Density of states near the Fermi level and maximum atomic spin moment of crystals of three elements

The table lists density of states near the Fermi level and maximum atomic spin moment for 11 crystals of three elements, calculated with PW91 in VASP. Geometry relaxation was done separately, with PBEsol. Mean atomic masses are taken from the formulas, not from the calculations.

| crystal | mean atomic mass (u) | DOS within 0.2 eV of the Fermi level (states/eV per atom) | max. spin moment of an atom (μB) |
|---|---|---|---|
| Co3Au3Sb2 (P4mm) | 126 | 1.0 | 1.4 |
| FeCuSe2 (P-42m) | 69 | 0.9 | 2.0 |
| ScMn2Sb2 (P-3m1) | 80 | 0.8 | 3.2 |
| Rh2Pb2O5 (P4/mmm) | 78 | 0.8 | 0.7 |
| MnCdBi2 (P4/nmm) | 146 | 0.7 | 3.4 |
| LiMnBi2 (P4/nmm) | 120 | 0.7 | 3.2 |
| MnCoB2 (P2_1/m) | 34 | 0.7 | 1.5 |
| FeCoB2 (P2_1/m) | 34 | 0.7 | 1.0 |
| CaMnBi2 (P4/nmm) | 128 | 0.7 | 3.4 |
| CaIrO3 (Cmcm) | 56 | 0.6 | 0.3 |
| SrVO3 (cubic perovskite) | 37 | 0.3 | 0.0 |

Similar mean atomic mass, different maximum atomic spin moment: Co3Au3Sb2 (126 u, 1.4 μB) and CaMnBi2 (128 u, 3.4 μB). The table shows a tendency toward a larger maximum atomic spin moment in crystals with a higher mean atomic mass.

Compare Rh2Pb2O5 and MnCoB2: mean atomic mass 78 u against 34 u, maximum atomic spin moment 0.7 μB against 1.5 μB. Here the higher mean atomic mass comes with a maximum atomic spin moment that is smaller. Compared with FeCuSe2, Co3Au3Sb2 too has the higher mean atomic mass (126 u against 69 u) but a maximum atomic spin moment that is smaller (1.4 μB against 2.0 μB). The mean maximum atomic spin moment is 3.3 μB among the 3 crystals that contain bismuth and 1.3 μB among the others.